### Densities of states near the Fermi level of crystals that contain zinc

The rows hold 10 crystals that contain zinc. Their densities of states near the Fermi level are calculated values, obtained with PW91 in SIESTA 5.4.2. All crystal structures had been relaxed with PBE before these calculations. The mean atomic mass was not computed. It is read off the chemical formula.

```
crystal            mean atomic mass (u)  DOS within 0.2 eV of the Fermi level (states/eV per atom)
Zn2CuO3 (Imm2)                       40                                                       0.77
ZnCo3C (Pm-3m)                       51                                                       0.79
MgZnFeNi (Pmm2)                      51                                                       0.55
TiVZn6 (P4/mmm)                      61                                                       0.67
ZnFeNiAg (Pmm2)                      72                                                       0.81
ZnCdFeNi (Pmm2)                      73                                                       0.60
Zn3AlPt3Si (Amm2)                   105                                                       0.27
Zn3AlInPt3 (Amm2)                   115                                                       0.28
Zn3AlPt3Sn (Amm2)                   116                                                       0.30
Zn3AlPt3Pb (Amm2)                   127                                                       0.28
```

The density of states near the Fermi level ranges from 0.27 states/eV per atom for Zn3AlPt3Si to 0.81 states/eV per atom for ZnFeNiAg. Mean atomic mass and density of states near the Fermi level run in opposite directions, as a rule. A higher mean atomic mass mostly comes with a lower density of states near the Fermi level.

One exception is ZnFeNiAg. Its mean atomic mass is higher than that of MgZnFeNi, 72 u against 51 u. Yet its density of states near the Fermi level is higher, 0.81 states/eV per atom against 0.55 states/eV per atom. The mean density of states near the Fermi level is 0.28 states/eV per atom for the 4 crystals that contain platinum, and 0.70 states/eV per atom for the rest.